The unnamed code was used with r2SCAN+rVV10 for all entries. The table holds ionisation energy, surface energy and electron affinity. It covers 11 films that contain calcium.

```
crystal	crystal structure	film	ionisation energy (eV)	surface energy (J/m²)	electron affinity (eV)
CaClF(11-20)	P6_3/mmc	9.8 Å	6.76	0.8	1.089
BaSrCa2Sb2O(100)	I4mm	4.8 Å	2.45	0.9	1.568
CaF2(110)	fluorite	15.1 Å	7.08	0.9	0.589
Ca4As2O(100)	I4/mmm	4.5 Å	3.31	0.9	2.079
Sr2Ca2BiSbO(100)	I4mm	9.5 Å	2.75	1.0	2.573
Ca4P2O(100)	I4/mmm	11.3 Å	3.00	1.1	2.658
SrCaCu2P2(11-20)	P-3m1	6.0 Å	3.97	1.3	3.298
Ca2PbO4(010)	Pbam	19.8 Å	5.18	1.4	3.195
CaSnO3(11-20)	R-3	5.5 Å	6.30	1.4	3.509
Ca2SnO4(100)	Pbam	11.5 Å	5.82	1.9	3.701
Ca2PtO4(100)	Pbam	14.3 Å	4.42	2.2	3.784
```

The surface energy tends to follow the electron affinity. Crystals whose electron affinity is larger mostly have a surface energy that is higher. An exception is CaClF(11-20) compared with CaF2(110). Its electron affinity is larger: 1.089 eV versus 0.589 eV. Its surface energy is lower: 0.8 J/m² versus 0.9 J/m². The top value of the electron affinity belongs to Ca2PtO4(100): 3.784 eV. The bottom value belongs to CaF2(110): 0.589 eV.